Calculated density and volume per atom of crystals of two elements

This table collects 20 crystals of two elements together with their density and volume per atom. The values come from calculations with PET-OMat-S+D3(BJ), run in UPET 0.3.1. Unlike the other columns, the mean atomic mass is not calculated from the crystal structure but from the formula alone.

| crystal | mean atomic mass (u) | density (g/cm³) | volume per atom (Å³) |
|---|---|---|---|
| SiGe (P3m1) | 50.36 | 3.9 | 21.30 |
| LiBr (rock salt) | 43.42 | 3.7 | 19.42 |
| ScF3 (P-3m1) | 25.49 | 3.5 | 12.21 |
| WSe2 (P6_3mc) | 113.93 | 9.5 | 20.00 |
| TiF4 (I4/mmm) | 24.77 | 3.2 | 12.80 |
| CdS (NiAs type) | 72.23 | 5.9 | 20.31 |
| PbBr4 (P-43m) | 105.36 | 4.9 | 35.76 |
| NiO2 (Fd-3m) | 30.23 | 5.0 | 10.02 |
| BeCl2 (Ibam) | 26.64 | 2.0 | 21.88 |
| CuI (P4/nmm) | 95.22 | 6.4 | 24.57 |
| CuI (zinc blende) | 95.22 | 6.0 | 26.44 |
| SnH4 (Pban) | 24.55 | 2.7 | 15.09 |
| SbSe2 (C2/c) | 93.23 | 5.7 | 27.21 |
| In2O3 (P6/mmm) | 55.53 | 5.6 | 16.61 |
| P3N5 (Imm2) | 20.37 | 3.7 | 9.22 |
| BiI3 (P-3) | 147.42 | 5.4 | 45.13 |
| BiI3 (C2/m) | 147.42 | 5.8 | 42.46 |
| As4Te3 (C2/m) | 97.50 | 6.5 | 25.03 |
| TiS3 (P2_1/m) | 36.01 | 3.4 | 17.62 |
| In2O3 (P-3m1) | 55.53 | 7.3 | 12.64 |

There is a tendency here: a higher mean atomic mass usually goes along with a larger volume per atom. In2O3 (P6/mmm) and BeCl2 go against this. With 55.53 u, In2O3 (P6/mmm) has the higher mean atomic mass (for BeCl2 it is 26.64 u), but the volume per atom of In2O3 (P6/mmm), 16.61 Å³, is smaller than that of BeCl2, 21.88 Å³. We find the same kind of exception for WSe2 and SbSe2. With 113.93 u, WSe2 has the higher mean atomic mass, while SbSe2 has 93.23 u. The volume per atom of WSe2, however, is smaller: 20.00 Å³ against 27.21 Å³ for SbSe2. The volume per atom runs from 9.22 Å³ for P3N5 up to 45.13 Å³ for BiI3 (P-3). We can split the table into two groups: 4 crystals that contain iodine, with a mean volume per atom of 34.65 Å³, and the rest, with a mean of 18.57 Å³.